This table gives calculated gap between filled and empty levels and maximum atomic spin moment of 12 point defects in crystals that contain bromine. The calculations were done with r2SCAN in VASP 6.6.1. All structures were taken from an earlier relaxation with PBE.

```
crystal     crystal structure                                                               defect  gap between filled and empty levels (eV)  max. spin moment of an atom (μB)
Na6BrCl5                 Cmmm                                           Pb-doped, cell of 24 atoms                                     1.120                              0.55
BeBr2                  P3_121                                    Br interstitial, cell of 28 atoms                                     0.974                              0.36
LiBr                   I4/mmm  Br vacancy, +2% biaxial strain in the (001) plane, cell of 31 atoms                                     0.858                              0.02
Cs2SnI3Br3               Fmm2                                                              16.7% S                                     0.771                              0.38
Cs2Na2PBr                P4mm                                                               25% Pb                                     0.566                              0.12
MoBr2O2                     –                                                        25% Cl, sheet                                     0.303                              0.68
CaPdBr6                   R-3                                           Ir-doped, cell of 32 atoms                                     0.167                              0.53
CdBiS2Br                 C2/m                                           Sb-doped, cell of 30 atoms                                     0.161                              0.25
CsK3Br4                 Im-3m                                                               25% Se                                     0.123                              0.51
Zr2BrN2Cl                   –                                    Bi-doped, sheet, cell of 24 atoms                                     0.120                              0.10
CsRbTeBr6               F-43m                                         Rb vacancy, cell of 35 atoms                                     0.000                              0.03
Li3BrCl2                 P3m1                                                             12.5% Se                                     0.000                              0.49
```

Knowing the maximum atomic spin moment of a crystal in this table says little about its gap between filled and empty levels. No crystal in the table exceeds the maximum atomic spin moment of MoBr2O2 with 25% Cl, 0.68 μB, and none falls below that of the Br vacancy in LiBr, 0.02 μB.